We calculated the density, mean nearest-neighbour distance and minimum direct gap of 10 crystals of space group P-3m1 with rev-vdW-DF2, using CP2K. The table collects the results.

| crystal | density (g/cm³) | mean nearest-neighbour distance (Å) | minimum direct gap (eV) |
|---|---|---|---|
| BaMg2Bi2 | 5.62 | 3.134 | 0.35 |
| BaMg2Sb2 | 4.29 | 3.052 | 1.25 |
| Y2Ge2Te5 | 5.59 | 3.016 | 0.98 |
| SrMg2Sb2 | 4.07 | 2.996 | 1.20 |
| CaMg2Sb2 | 3.80 | 2.960 | 1.26 |
| ZrHf2Se6 | 6.70 | 2.691 | 1.10 |
| BaZn2P2 | 4.86 | 2.642 | 0.63 |
| Hf2PtSe2S4 | 7.06 | 2.526 | 1.35 |
| Ag2PtF6 | 7.30 | 2.112 | 1.95 |
| AlGa2N3 | 6.20 | 2.091 | 2.20 |

The mean nearest-neighbour distance ranges from 2.091 Å for AlGa2N3 up to 3.134 Å for BaMg2Bi2. Crystals with a larger mean nearest-neighbour distance mostly have a smaller minimum direct gap. BaMg2Sb2 and BaZn2P2 go against this. BaMg2Sb2 has the larger mean nearest-neighbour distance, 3.052 Å to 2.642 Å, while its minimum direct gap of 1.25 eV is larger than the 0.63 eV of BaZn2P2. Down one group of the periodic table: CaMg2Sb2 2.960 Å, SrMg2Sb2 2.996 Å, BaMg2Sb2 3.052 Å. The mean nearest-neighbour distance goes up at each step.